Lattice parameter a and band gap across crystals of space group I-4m2 that contain phosphorus

This table brings together 12 crystals of space group I-4m2 that contain phosphorus and reports their lattice parameter a and band gap, which we compute with PBEsol in CP2K. PBEsol usually gives band gaps that are smaller than the measured values. The calculations say nothing about whether each of these crystals can be made, and some remain purely on paper.

\begin{tabular}{lrr}
\hline
crystal & a (Å) & band gap (eV) \\
\hline
BaNiAgP2 & 4.1263 & 0.000 \\
AlGa2P3 & 3.8725 & 1.516 \\
Ga2InAsP2 & 4.0183 & 0.513 \\
Al2GaP3 & 3.8821 & 1.490 \\
Ga3SbP2 & 4.0273 & 0.306 \\
In5AsP2N2 & 3.9666 & 0.000 \\
SrLiGaP2 & 3.9108 & 0.719 \\
GaIn2Sb2P & 4.3962 & 0.000 \\
Ga2InSb2P & 4.2789 & 0.000 \\
BaNiCuP2 & 3.9740 & 0.000 \\
SrNiAgP2 & 4.1507 & 0.000 \\
AlGa2SbP2 & 4.0425 & 0.375 \\
\hline
\end{tabular}

AlGa2P3 has the smallest lattice parameter a of the set and GaIn2Sb2P the largest, with 3.8725 Å and 4.3962 Å. The lattice parameter a and the band gap mostly move in opposite directions in this table. AlGa2SbP2 and In5AsP2N2 run against this trend: AlGa2SbP2 has the larger lattice parameter a (4.0425 Å against 3.9666 Å), yet its band gap is larger, 0.375 eV against 0.000 eV. Averaged over the 4 crystals that contain antimony, the lattice parameter a comes to 4.1862 Å, compared with 3.9877 Å for the rest.